For 9 crystals that contain barium, the formation energy and mean nearest-neighbour distance were calculated in SevenNet at the SevenNet-0 level and are listed below.

| crystal | structure | formation energy (eV/atom) | mean nearest-neighbour distance (Å) |
|---|---|---|---|
| BaMg2Pb2 | P4/nmm | −0.37 | 3.10 |
| BaYCuAgO5 | P4mm | −1.73 | 2.17 |
| BaCaRu2O6 | I-42m | −1.75 | 2.13 |
| BaSrO4 | C2/m | −1.86 | 1.87 |
| Ba2TiRuO6 | P4/mmm | −2.46 | 2.18 |
| BaSrZrPbO6 | Pmm2 | −2.47 | 2.25 |
| Ba3Nb2SnO9 | P-3m1 | −2.60 | 2.26 |
| Ba4Zr2SnPbO12 | I4/mmm | −2.63 | 2.29 |
| BaSrScNbO6 | R3 | −3.11 | 2.17 |

There is no evident trend linking formation energy to mean nearest-neighbour distance in the data below. Of all entries, BaMg2Pb2 has the highest formation energy at −0.37 eV/atom, while BaSrScNbO6 has the lowest at −3.11 eV/atom. Close in mean nearest-neighbour distance (2.13 Å vs. 2.17 Å), BaCaRu2O6 and BaSrScNbO6 still differ clearly in formation energy: −1.75 eV/atom against −3.11 eV/atom.